Comparing density and volume per atom across crystals with the antifluorite structure

For 11 crystals with the antifluorite structure, the density and volume per atom were calculated with r2SCAN. The calculations were done in GPAW 26.7.0. The table shows the results.

| crystal | density (g/cm³) | volume per atom (Å³) |
|---|---|---|
| Ga2Au | 9.8 | 18.989 |
| Ga2Hg | 8.6 | 21.939 |
| Cu2Ru | 8.2 | 15.453 |
| In2Cu | 7.8 | 20.741 |
| Cu2Se | 7.0 | 16.200 |
| Ti2Ni | 5.2 | 16.419 |
| Ca2Pb | 4.4 | 36.423 |
| Ba2Si | 3.9 | 43.029 |
| Mg2Sn | 3.6 | 25.711 |
| Li2Sn | 3.1 | 23.509 |
| Mg2C | 2.5 | 13.313 |

The volume per atom does not show a clear connection to the density here. To find the density, we divide the mean atomic mass by the volume per atom. The mass is given in u and the volume in Å³. Multiplying by 1.6605 converts the result to g/cm³. The largest volume per atom in the table belongs to Ba2Si (43.029 Å³). The smallest volume per atom belongs to Mg2C (13.313 Å³).